### Band gaps of crystals that contain sulfur

The table below holds 6 crystals that contain sulfur. Its columns give the band gaps. The values come from calculations with rVV10 in VASP. These calculations use structures that were relaxed with HSE06. The mean atomic mass follows from the formula, not from the calculations.

| crystal | band gap (eV) | mean atomic mass (u) |
|---|---|---|
| CdS (zinc blende) | 0.842 | 72 |
| MgCd5S6 (Cm) | 1.184 | 65 |
| Mg2CdS3 (Cc) | 2.342 | 43 |
| Ag2SO3 (P2_1/c) | 2.375 | 49 |
| Mg5CdS6 (Cm) | 2.731 | 36 |
| MgS (zinc blende) | 3.287 | 28 |

Look at the band gap and the mean atomic mass side by side. Where the band gap is larger, the mean atomic mass is mostly lower. Compare Ag2SO3 with Mg2CdS3. The band gap of Ag2SO3 is larger, 2.375 eV against 2.342 eV. But the mean atomic mass of Ag2SO3 is higher, 49 u against 43 u. The range of the band gap runs from 0.842 eV for CdS to 3.287 eV for MgS.